The table below lists the volume per atom and density of 9 crystals that contain gallium, as calculated with r2SCAN in VASP 6.6.1.

| crystal | volume per atom (Å³) | density (g/cm³) |
|---|---|---|
| Ga3Re (P4_2/mnm) | 18.4 | 8.926 |
| Ga2In3AsN4 (Imm2) | 15.8 | 6.465 |
| Ga4C (P-43m) | 15.9 | 6.092 |
| GaInSbAs (R3m) | 28.7 | 5.518 |
| GaIn5As6 (Pmm2) | 27.5 | 5.507 |
| AlGa2In2SbAs4 (Cm) | 26.2 | 5.191 |
| GaInSbP (R3m) | 27.2 | 5.142 |
| Al4GaSb3As2 (Cm) | 26.7 | 4.316 |
| AlGaH6 (Imma) | 11.8 | 1.813 |

GaInSbAs shows the largest volume per atom in the table (28.7 Å³), while the smallest belongs to AlGaH6 (11.8 Å³). Sorting the crystals by volume per atom gives no recognizable order in the density.

The relation used throughout is that density is the mean atomic mass over the volume per atom. When the mass is given in u and the volume in Å³, a factor of 1.6605 yields g/cm³. Of the crystals in the table, 4 contain antimony. Their mean volume per atom is 27.2 Å³, and that of the others 17.9 Å³.